**Calculated density, formation energy and mean nearest-neighbour distance of crystals of space group P2/m that contain tin**

The table lists 13 crystals of space group P2/m that contain tin. For each, it gives the density, formation energy and mean nearest-neighbour distance. The values were calculated with PBEsol in VASP 6.6.1.

| crystal | density (g/cm³) | formation energy (eV/atom) | mean nearest-neighbour distance (Å) |
|---|---|---|---|
| WGe2SnO8 | 7.456 | -1.758 | 1.919 |
| HfZn4SnO8 | 7.016 | -1.957 | 1.957 |
| WGe4SnO8 | 6.301 | -1.391 | 1.964 |
| HfGe4SnO8 | 5.957 | -1.784 | 1.997 |
| PtSnO4 | 9.115 | -1.159 | 2.010 |
| Co2NiAuSn4 | 9.879 | -0.174 | 2.553 |
| Ni2CuAuSn4 | 9.620 | -0.234 | 2.572 |
| Ni2CuAgSn4 | 8.606 | -0.168 | 2.575 |
| CuAgAu2Sn4 | 10.072 | -0.132 | 2.727 |
| Ag3PtSn4 | 9.453 | -0.157 | 2.756 |
| Sn4Pb2Se3S3 | 6.574 | -0.467 | 2.938 |
| Sn6Te5Se | 6.529 | -0.311 | 3.084 |
| K8SnPbI12 | 4.039 | -1.369 | 3.338 |

The formation energy ranged from -1.957 eV/atom for HfZn4SnO8 to -0.132 eV/atom for CuAgAu2Sn4. A higher density generally went with a higher formation energy. This was a tendency, not a strict rule. An exception appeared with HfZn4SnO8. Its density of 7.016 g/cm³ exceeded the 4.039 g/cm³ of K8SnPbI12. Its formation energy of -1.957 eV/atom was nonetheless lower than that of K8SnPbI12, which was -1.369 eV/atom. WGe2SnO8 and Sn6Te5Se also broke the trend. The density of WGe2SnO8 was 7.456 g/cm³, and that of Sn6Te5Se was 6.529 g/cm³. So WGe2SnO8 had the higher density. Even so, its formation energy of -1.758 eV/atom was lower than the -0.311 eV/atom of Sn6Te5Se. The 5 crystals that contain oxygen had a mean formation energy of -1.610 eV/atom. The others averaged -0.377 eV/atom. These were calculated crystals. The calculations did not show that all can be made, and some exist only on paper.